### Calculated maximum zone-centre phonon frequency without LO shift, density of states near the Fermi level and mean nearest-neighbour distance of crystals that contain ruthenium

Calculated values of maximum zone-centre phonon frequency without LO shift, density of states near the Fermi level and mean nearest-neighbour distance are given below for 7 crystals that contain ruthenium. All were obtained with RPBE in SIESTA.

```
crystal  structure  max. phonon at Γ, no LO shift (cm⁻¹)  DOS within 0.2 eV of the Fermi level (states/eV per atom)  mean nearest-neighbour distance (Å)
RuO2        rutile                                 667.0                                                      0.592                               1.9726
RuSi     CsCl type                                 216.3                                                      0.132                               2.5597
NiPtRu2     P4/mmm                                 207.7                                                      1.796                               2.6698
RuMo        P4/mmm                                 203.3                                                      1.113                               2.7658
RuW         P4/mmm                                 203.0                                                      1.021                               2.7688
TaRu        P4/mmm                                 143.7                                                      1.016                               2.7723
NbRu        P4/mmm                                 147.6                                                      1.236                               2.7733
```

At the ends of the range of the mean nearest-neighbour distance stand NbRu (2.7733 Å) and RuO2 (1.9726 Å). A higher maximum zone-centre phonon frequency without LO shift mostly goes with a smaller mean nearest-neighbour distance. The tendency does not hold for NbRu compared with TaRu. With maximum zone-centre phonon frequency without LO shift values of 147.6 cm⁻¹ and 143.7 cm⁻¹, their mean nearest-neighbour distances are 2.7733 Å and 2.7723 Å, so the mean nearest-neighbour distance of NbRu is larger.